### Computed minimum direct gap and effective hole mass for crystals that contain nitrogen

Below are 11 crystals that contain nitrogen. The columns give their minimum direct gap and effective hole mass. These values come from SCAN calculations in VASP. The geometry of each crystal was first relaxed with PBEsol. The mean atomic mass does not come from the calculations. The formula fixes it.

| crystal | minimum direct gap (eV) | mean atomic mass (u) | hole mass (mₑ) |
|---|---|---|---|
| B2PN (R3m) | 1.6 | 16.7 | 0.3 |
| B2PN (P3m1) | 1.1 | 16.7 | 0.3 |
| Si3N4 (P6_3/m) | 5.2 | 20.0 | 1.0 |
| SrLi4N2 (I4_1/amd) | 1.6 | 20.5 | 4.5 |
| Zn3N2O8 (P2_1/c) | 4.1 | 27.1 | 1.8 |
| AlBAsN (R3m) | 1.0 | 31.7 | 0.3 |
| YSc2N3 (P4/mmm) | 0.3 | 36.8 | 0.3 |
| YSc3Ga3N7 (R3m) | 1.5 | 37.9 | 0.6 |
| YScGaN3 (P3m1) | 2.2 | 40.9 | 0.7 |
| ZrNbNO3 (P2_1) | 3.0 | 41.0 | 1.8 |
| TaRuCN (R3m) | 0.7 | 77.0 | 0.1 |

Si3N4 has the largest minimum direct gap in the table, at 5.2 eV. YSc2N3 has the smallest, at 0.3 eV. Crystals with a larger minimum direct gap mostly have a larger effective hole mass as well. This is a tendency, not a strict rule. Si3N4 and SrLi4N2 go against this tendency. Si3N4 has the larger minimum direct gap, 5.2 eV against 1.6 eV. Yet its effective hole mass is smaller, 1.0 mₑ against 4.5 mₑ.